### Crystals that contain zirconium: linear thermal expansion coefficient at 300 K and Debye temperature

We look at the linear thermal expansion coefficient at 300 K and Debye temperature of 13 crystals that contain zirconium. The numbers are calculated, not measured. The method is PET-OMAD-S, and the program is UPET. The column for mean atomic mass comes from the chemical formula alone.

\begin{tabular}{lrrrr}
\hline
crystal & structure & mean atomic mass (u) & linear thermal expansion at 300 K (×10⁻⁶/K) & elastic Debye temperature (K) \\
\hline
Zr3TiC4 & Pm-3m & 46 & 8.2 & 687.4 \\
Zr2TiB6 & R-3m & 33 & 6.1 & 939.4 \\
ZrTi2C3 & I4/mmm & 37 & 6.4 & 783.1 \\
ZrBeSi & P6\_3/mmc & 43 & 6.2 & 654.9 \\
ZrSiO4 & I4\_1/a & 31 & 4.6 & 705.7 \\
ZrCdO3 & R-3 & 50 & 8.4 & 375.5 \\
ZrZn & CsCl type & 78 & 10.0 & 278.2 \\
ScZrN2 & P4/mmm & 41 & 6.1 & 774.6 \\
Zr2HfCN2 & I4/mmm & 67 & 5.9 & 575.5 \\
ZrPt3 & Cu3Au type & 169 & 8.9 & 323.7 \\
ZrTi2C3 & Immm & 37 & 5.0 & 763.5 \\
Zr3TiNi4Sn4 & P-43m & 86 & 9.1 & 375.1 \\
LuZrRu2 & Heusler & 117 & 8.4 & 315.8 \\
\hline
\end{tabular}

Crystals with a higher Debye temperature mostly have a lower mean atomic mass. This is a tendency, not a strict rule. An exception appears with ZrTi2C3 (I4/mmm) and ZrSiO4. Of the two, ZrTi2C3 (I4/mmm) has the higher Debye temperature: 783.1 K versus 705.7 K. Its mean atomic mass, however, is higher: 37 u versus 31 u.

ZrPt3 and ZrZn give another counterexample. Here ZrPt3 has a higher Debye temperature than ZrZn, at 323.7 K versus 278.2 K. But the mean atomic mass of ZrPt3 is higher, at 169 u versus 78 u. The mean Debye temperature is 709.7 K for the 5 crystals that contain titanium. It is 500.5 K for the others. Of all crystals in the table, Zr2TiB6 has the highest Debye temperature, at 939.4 K. The lowest Debye temperature belongs to ZrZn, at 278.2 K.